Crystals that contain rubidium: volume per atom and band gap

Calculations with PBEsol in VASP gave the volume per atom and band gap of 14 crystals that contain rubidium. The table shows the results.

| crystal | volume per atom (Å³) | band gap (eV) |
|---|---|---|
| RbLaAs (Imm2) | 32.1 | 0.00 |
| Cs5RbAu2Ge8 (Pm) | 34.6 | 0.87 |
| RbNa (CsCl type) | 58.5 | 0.00 |
| CsRb2Cl3 (P-3m1) | 31.0 | 4.99 |
| RbScTi2O6 (I-42m) | 11.2 | 1.95 |
| RbNbSe3 (Amm2) | 27.1 | 0.00 |
| Rb2LuTlCl6 (P4/mmm) | 34.6 | 0.33 |
| CsRbPdIBr5 (Imm2) | 32.9 | 0.16 |
| RbWO3 (cubic perovskite) | 12.5 | 0.00 |
| RbCoF3 (P4/mmm) | 13.5 | 0.00 |
| RbSeCF3 (P2_1/c) | 21.4 | 3.74 |
| CsRbInAgCl6 (F-43m) | 27.7 | 0.78 |
| Rb2PbO2 (P2_12_12_1) | 24.6 | 2.38 |
| Rb2AgPdF6 (Fm-3m) | 16.1 | 0.00 |

In this set, the volume per atom does not follow the band gap in any clear way.